### Table of mean nearest-neighbour distance and surface energy for films that contain arsenic

The data set covers 9 films that contain arsenic. For each crystal it gives mean nearest-neighbour distance and surface energy, calculated with PET-OMAD-S using UPET 0.3.1.

```
crystal            crystal structure    film  mean nearest-neighbour distance (Å)  surface energy (J/m²)
Al5AsP4(100)                    Imm2   7.8 Å                                2.345                  0.957
Al2AsP(100)                   Pmn2_1   5.9 Å                                2.361                  0.851
ZnSnAsP(11-20)                   R3m   6.2 Å                                2.428                  0.657
Al3Ga2Sb2As3(010)                 Cm   8.4 Å                                2.487                  0.611
AlGa2Sb2As(11-20)               P3m1   6.4 Å                                2.547                  0.558
Al2Ga3Sb4As(010)                  Cm   8.6 Å                                2.566                  0.549
GaIn4SbAs4(11-20)                R3m   8.6 Å                                2.591                  0.515
InAs(110)                zinc blende   4.4 Å                                2.597                  0.463
GaInBiAs(11-20)                  R3m  11.0 Å                                2.566                  0.416
```

The mean nearest-neighbour distance ranges from 2.345 Å for Al5AsP4(100) to 2.597 Å for InAs(110). Where the surface energy is higher, the mean nearest-neighbour distance is usually smaller. GaIn4SbAs4(11-20) and GaInBiAs(11-20) are one exception to this. The surface energy of GaIn4SbAs4(11-20) is higher (0.515 J/m² against 0.416 J/m²). Its mean nearest-neighbour distance is larger (2.591 Å against 2.566 Å).